The maximum gap near the Fermi level and distance to the site's neighbours of point defects in crystals that contain fluorine

The table below lists the maximum gap near the Fermi level and distance to the site's neighbours of 14 point defects in crystals that contain fluorine, all calculated with PBEsol in GPAW.

| crystal | crystal structure | defect | max. gap near the Fermi level (eV) | mean distance to neighbours (Å) |
|---|---|---|---|---|
| BaIF | P4/nmm | 12.5% S | 3.263 | 3.8686 |
| TlGeF3 | – | Cd-doped, sheet, cell of 20 atoms | 1.977 | 2.8477 |
| LuSF | R-3m | 12.5% Zr | 1.632 | 2.5953 |
| PbF2 | Immm | Ga-doped, +1.6% biaxial strain in the (110) plane, cell of 24 atoms | 2.250 | 2.5763 |
| NaF | rock salt | Zn-doped, cell of 32 atoms | 4.344 | 2.3530 |
| BaSr3F8 | C2/m | 16.7% Sc | 6.462 | 2.3412 |
| CaF2 | fluorite | Rh-doped, cell of 24 atoms | 2.483 | 2.3261 |
| CdF2 | I4/mmm | 6.25% O, −1.2% biaxial strain in the (001) plane | 2.018 | 2.2845 |
| KZnF3 | cubic perovskite | 25% Ga | 2.573 | 2.0470 |
| CrF3 | R-3c | Zn-doped, cell of 32 atoms | 1.025 | 2.0000 |
| Cs2PdF6 | Fm-3m | Ag-doped, cell of 36 atoms | 1.239 | 1.9806 |
| Cs2GeF6 | Fm-3m | Sn-doped, cell of 36 atoms | 5.968 | 1.9800 |
| ScHF2 | P4/mmm | 12.5% O | 2.804 | 1.9211 |
| BeF2 | P3_121 | 16.7% Li | 7.383 | 1.8717 |

Knowing the maximum gap near the Fermi level of a crystal here tells us little about its distance to the site's neighbours. The distance to the site's neighbours ranges from 1.8717 Å for BeF2 with 16.7% Li up to 3.8686 Å for BaIF with 12.5% S.